Calculated maximum shift of a host atom and outward shift of the neighbours of point defects in crystals that contain oxygen

This table contains maximum shift of a host atom and outward shift of the neighbours of 10 point defects in crystals that contain oxygen, computed at the CHGNet 0.3.0 level with the chgnet package.

| crystal | crystal structure | defect | max. shift of a host atom (Å) | mean outward shift of neighbours (Å) |
|---|---|---|---|---|
| Ga2O3 | Ia-3 | Ga vacancy (site 2 of 2), cell of 39 atoms | 0.22 | 0.2 |
| NaCo5O3F5 | Cm | Co vacancy (next to 4 F and 2 O), cell of 27 atoms | 0.37 | 0.2 |
| AlFeBi2O6 | R3 | Bi vacancy (site 2 of 2), cell of 39 atoms | 0.24 | 0.2 |
| TiMnO3 | R3c | Mn-on-Ti antisite, cell of 40 atoms | 0.15 | 0.1 |
| SnO2 | P4_2/mnm | O vacancy, cell of 23 atoms | 0.11 | 0.1 |
| MnRh2O4 | spinel | Rh-on-Mn antisite, cell of 28 atoms | 0.04 | 0.0 |
| TiVO4 | Pc | V-on-Ti antisite, cell of 36 atoms | 0.05 | 0.0 |
| AlGa3O6 | Cm | Al-on-Ga antisite (site 3 of 3), cell of 30 atoms | 0.07 | −0.1 |
| YWO4 | Cmmm | W-on-Y antisite, cell of 24 atoms | 0.19 | −0.1 |
| W3MoO12 | P4mm | W vacancy (site 2 of 3), cell of 31 atoms | 1.74 | −0.4 |

The largest maximum shift of a host atom in the table is found for the W vacancy in W3MoO12 (1.74 Å), the smallest for the Rh-on-Mn antisite in MnRh2O4 (0.04 Å). Across the table, the outward shift of the neighbours shows no clear dependence on the maximum shift of a host atom.